**Crystals that contain tantalum: density and mean nearest-neighbour distance**

Calculated with MACE-MPA-0 in MACE, the density and mean nearest-neighbour distance of 18 crystals that contain tantalum are summarized in the following table. Unlike the other columns, the mean atomic mass is obtained from the formula rather than from the calculations.

| crystal | density (g/cm³) | mean atomic mass (u) | mean nearest-neighbour distance (Å) |
|---|---|---|---|
| Ca2ScTaO6 (Amm2) | 4.93 | 40.2 | 2.0379 |
| TaSi4C5 (Cm) | 5.18 | 35.3 | 1.9296 |
| LiTaGeO5 (C2/c) | 5.42 | 42.6 | 1.8468 |
| TaNbO5 (Pm) | 5.81 | 50.6 | 1.8965 |
| TaP4 (C2/c) | 5.90 | 61.0 | 2.2606 |
| BaCaYTaO6 (F-43m) | 5.98 | 54.3 | 2.2197 |
| Ta2O5 (Pbam) | 6.03 | 63.1 | 1.8724 |
| TaBrO2 (P4/mmm) | 6.04 | 73.2 | 2.1242 |
| Y2TaNbO8 (C2) | 6.29 | 48.3 | 1.9806 |
| ScHfTaO6 (P4_2nm) | 7.46 | 55.6 | 2.0297 |
| TaBiO4 (P-4m2) | 10.03 | 75.7 | 2.1472 |
| HfTaO4 (P-4m2) | 10.71 | 70.6 | 2.0460 |
| ZrTa2C3 (P-3m1) | 11.56 | 81.5 | 2.2526 |
| TiTa2N3 (P-6m2) | 11.86 | 75.3 | 2.1974 |
| TiTa3 (Fm-3m) | 13.71 | 147.7 | 2.8537 |
| HfTaN2 (P-6m2) | 14.53 | 96.9 | 2.2231 |
| TaWMo (Fmm2) | 15.32 | 153.6 | 2.7316 |
| Ta2W2CN3 (P3m1) | 15.65 | 98.0 | 2.1555 |

Across the table, mean atomic mass and mean nearest-neighbour distance broadly rise together. One departure from this trend involves Ta2O5 and Ca2ScTaO6: although the mean atomic mass of Ta2O5 is higher (63.1 u versus 40.2 u), its mean nearest-neighbour distance, 1.8724 Å, is smaller than that of Ca2ScTaO6, 2.0379 Å. TiTa3 shows the largest mean nearest-neighbour distance in the set, 2.8537 Å, and LiTaGeO5 the smallest, 1.8468 Å.